Crystals of space group P6_3/mmc: volume per atom and minimum direct gap

So what's in the table: 8 crystals of space group P6_3/mmc, with volume per atom and minimum direct gap for each, worked out using PBE in VASP 6.6.1.

<table>
<tr><th>crystal</th><th>volume per atom (Å³)</th><th>minimum direct gap (eV)</th></tr>
<tr><td>Ba3SrNb2O9</td><td>16.99</td><td>3.411</td></tr>
<tr><td>MgO</td><td>11.33</td><td>3.282</td></tr>
<tr><td>Ba3Nb2PbO9</td><td>17.20</td><td>2.979</td></tr>
<tr><td>LiBiO2</td><td>17.30</td><td>2.281</td></tr>
<tr><td>LiAgF2</td><td>11.47</td><td>2.025</td></tr>
<tr><td>Na3P</td><td>23.56</td><td>0.416</td></tr>
<tr><td>LaAs</td><td>36.17</td><td>0.401</td></tr>
<tr><td>CdSe</td><td>28.41</td><td>0.374</td></tr>
</table>

The largest volume per atom in the table belongs to LaAs, at 36.17 Å³, and the smallest to MgO, at 11.33 Å³. Minimum direct gap and volume per atom mostly pull in opposite directions in this table. It doesn't hold for Ba3Nb2PbO9 compared with LiAgF2. Its minimum direct gap is larger (2.979 eV against 2.025 eV), yet its volume per atom, at 17.20 Å³, is larger than that of LiAgF2, at 11.47 Å³. The 4 crystals that contain oxygen have a mean volume per atom of 15.71 Å³, the rest 24.90 Å³.